**Crystals that contain carbon and their calculated density of states near the Fermi level, volume per atom and Fermi velocity**

The table below lists the density of states near the Fermi level, volume per atom and Fermi velocity of 11 crystals that contain carbon, as calculated with rev-vdW-DF2 in VASP 6.6.1. The mean atomic mass is taken from the chemical formula and does not depend on the calculations.

| crystal | structure | DOS within 0.2 eV of the Fermi level (states/eV per atom) | volume per atom (Å³) | mean atomic mass (u) | mean Fermi velocity (×10⁵ m/s) |
|---|---|---|---|---|---|
| MoGeSnC | R3m | 0.891 | 18.1 | 74.83 | 3.81 |
| TaSiC2 | Pmm2 | 0.362 | 11.6 | 58.26 | 3.67 |
| NbC | R3m | 0.435 | 12.9 | 52.46 | 3.00 |
| SnC | rock salt | 0.436 | 13.7 | 65.36 | 6.88 |
| Te2C | CdI2 type | 0.635 | 20.9 | 89.07 | 6.75 |
| GePbC2 | R3m | 0.376 | 15.6 | 75.96 | 4.97 |
| GeSnPbC | R3m | 0.211 | 24.2 | 102.64 | 4.94 |
| GeC | WC type | 0.390 | 11.3 | 42.32 | 9.70 |
| ZrC | rock salt | 0.152 | 12.9 | 51.62 | 5.60 |
| ZrSiSnC | R3m | 0.544 | 17.6 | 62.51 | 3.72 |
| TiGeSnC | R3m | 0.630 | 19.2 | 62.80 | 4.48 |

In general, a larger volume per atom goes along with a higher mean atomic mass in these crystals, with some exceptions. Not every pair fits the tendency. The volume per atom of TiGeSnC (19.2 Å³) is larger than that of GePbC2 (15.6 Å³), but the mean atomic mass of TiGeSnC, 62.80 u, is lower than the 75.96 u found for GePbC2. Another case that does not follow the tendency involves ZrSiSnC and SnC. The volume per atom of ZrSiSnC is larger (17.6 Å³ against 13.7 Å³), but its mean atomic mass of 62.51 u is lower than that of SnC, which is 65.36 u. If the crystals that contain tin are taken separately, their 5 values of volume per atom average 18.6 Å³, whereas the others average 14.2 Å³.